Crystals of two elements: density of states near the Fermi level and Fermi velocity

Using PBEsol+SOC in FLEUR, we calculated the density of states near the Fermi level and Fermi velocity of 16 crystals of two elements, and the results are listed below. The structures used here had been relaxed beforehand with a different method, PBEsol. For mean atomic mass, the formula is all that is needed, so this column is not a calculated property.

```json
[
  {"crystal": "PtSn2 (fluorite)", "DOS within 0.2 eV of the Fermi level (states/eV per atom)": 0.344, "mean atomic mass (u)": 144, "mean Fermi velocity (×10⁵ m/s)": 8.30},
  {"crystal": "RhRu3 (Cu3Au type)", "DOS within 0.2 eV of the Fermi level (states/eV per atom)": 0.947, "mean atomic mass (u)": 102, "mean Fermi velocity (×10⁵ m/s)": 6.25},
  {"crystal": "TiW2 (I4/mmm)", "DOS within 0.2 eV of the Fermi level (states/eV per atom)": 0.871, "mean atomic mass (u)": 139, "mean Fermi velocity (×10⁵ m/s)": 4.56},
  {"crystal": "ZnAg (CsCl type)", "DOS within 0.2 eV of the Fermi level (states/eV per atom)": 0.239, "mean atomic mass (u)": 87, "mean Fermi velocity (×10⁵ m/s)": 14.09},
  {"crystal": "AuPt (P4/mmm)", "DOS within 0.2 eV of the Fermi level (states/eV per atom)": 0.727, "mean atomic mass (u)": 196, "mean Fermi velocity (×10⁵ m/s)": 5.13},
  {"crystal": "LaCu2 (P6/mmm)", "DOS within 0.2 eV of the Fermi level (states/eV per atom)": 0.607, "mean atomic mass (u)": 89, "mean Fermi velocity (×10⁵ m/s)": 5.39},
  {"crystal": "TaAg (Cmmm)", "DOS within 0.2 eV of the Fermi level (states/eV per atom)": 0.666, "mean atomic mass (u)": 144, "mean Fermi velocity (×10⁵ m/s)": 5.44},
  {"crystal": "LiCd (Fd-3m)", "DOS within 0.2 eV of the Fermi level (states/eV per atom)": 0.321, "mean atomic mass (u)": 60, "mean Fermi velocity (×10⁵ m/s)": 10.35},
  {"crystal": "Pt2Si (I4/mmm)", "DOS within 0.2 eV of the Fermi level (states/eV per atom)": 0.256, "mean atomic mass (u)": 139, "mean Fermi velocity (×10⁵ m/s)": 9.59},
  {"crystal": "Pt3Pb (Cu3Au type)", "DOS within 0.2 eV of the Fermi level (states/eV per atom)": 0.326, "mean atomic mass (u)": 198, "mean Fermi velocity (×10⁵ m/s)": 2.46},
  {"crystal": "PtSb (NiAs type)", "DOS within 0.2 eV of the Fermi level (states/eV per atom)": 0.476, "mean atomic mass (u)": 158, "mean Fermi velocity (×10⁵ m/s)": 7.16},
  {"crystal": "CuO (rock salt)", "DOS within 0.2 eV of the Fermi level (states/eV per atom)": 0.721, "mean atomic mass (u)": 40, "mean Fermi velocity (×10⁵ m/s)": 4.68},
  {"crystal": "YSi2 (P6/mmm)", "DOS within 0.2 eV of the Fermi level (states/eV per atom)": 0.615, "mean atomic mass (u)": 48, "mean Fermi velocity (×10⁵ m/s)": 6.57},
  {"crystal": "Al2Au (antifluorite)", "DOS within 0.2 eV of the Fermi level (states/eV per atom)": 0.294, "mean atomic mass (u)": 84, "mean Fermi velocity (×10⁵ m/s)": 10.31},
  {"crystal": "PtSn (NiAs type)", "DOS within 0.2 eV of the Fermi level (states/eV per atom)": 0.378, "mean atomic mass (u)": 157, "mean Fermi velocity (×10⁵ m/s)": 9.52},
  {"crystal": "ZnAu3 (Cu3Au type)", "DOS within 0.2 eV of the Fermi level (states/eV per atom)": 0.333, "mean atomic mass (u)": 164, "mean Fermi velocity (×10⁵ m/s)": 9.32}
]
```

- The table spans Fermi velocity values from 2.46 ×10⁵ m/s for Pt3Pb up to 14.09 ×10⁵ m/s for ZnAg.
- On the whole, density of states near the Fermi level and Fermi velocity pull in opposite directions here: where the density of states near the Fermi level is higher, the Fermi velocity is usually lower.
- Counterexample: RhRu3, density of states near the Fermi level 0.947 states/eV per atom, Fermi velocity 6.25 ×10⁵ m/s, against Pt3Pb, density of states near the Fermi level 0.326 states/eV per atom, Fermi velocity 2.46 ×10⁵ m/s. The density of states near the Fermi level is higher for RhRu3, the Fermi velocity higher.
- A similar density of states near the Fermi level does not guarantee a similar Fermi velocity. For LiCd the values are 0.321 states/eV per atom and 10.35 ×10⁵ m/s, for Pt3Pb they are 0.326 states/eV per atom and 2.46 ×10⁵ m/s.